For 14 films that contain oxygen we compute the ionisation energy, electron affinity and minimum direct gap with PBE in VASP 6.6.1. The table gives the values. Before these calculations, we relax the crystal structures with PBEsol.

```
crystal	crystal structure	film	ionisation energy (eV)	electron affinity (eV)	minimum direct gap (eV)
ZrTiO4(110)	Pmc2_1	10.7 Å	7.323	4.167	3.16
Hf3Si2O10(001)	–	8 Å, Si at the surface	7.246	3.814	3.47
ZrHfO4(010)	Pc	10.5 Å	7.184	3.211	3.97
Hf2Ti2SeO7(100)	–	8 Å, Se at the surface	6.974	4.371	2.60
ScNbO4(001)	P2/c	5.1 Å	6.855	3.992	2.86
V2O5(010)	Pmmn	17.5 Å	6.616	5.580	1.52
MgSiO3(100)	C2/m	20.7 Å	6.481	3.185	3.33
LiAlO2(001)	P4_12_12	6.3 Å	6.340	2.450	3.89
TaNbO5(010)	Cm	9.6 Å	6.143	4.042	2.14
MgZnO2(010)	Cm	8.2 Å	5.645	3.544	2.10
Sc2SnO5(001)	–	10 Å, O at the surface	5.365	2.044	3.54
BaCO3(100)	C2/m	13.5 Å	5.290	1.373	3.92
Ag8SO3(111)	–	11 Å, S at the surface	5.139	4.486	0.65
CdPbO2(010)	P2_1/m	4.0 Å	4.984	2.739	2.49
```

Sorting by electron affinity, we find that the minimum direct gap mostly falls as the electron affinity rises. A case that does not fit is the comparison of ZrTiO4(110) (electron affinity 4.167 eV, minimum direct gap 3.16 eV) with MgZnO2(010) (electron affinity 3.544 eV, minimum direct gap 2.10 eV), where the larger electron affinity is accompanied by a larger minimum direct gap. Among the crystals, ZrHfO4(010) reaches the largest minimum direct gap with 3.97 eV, while Ag8SO3(111) shows the smallest minimum direct gap with 0.65 eV.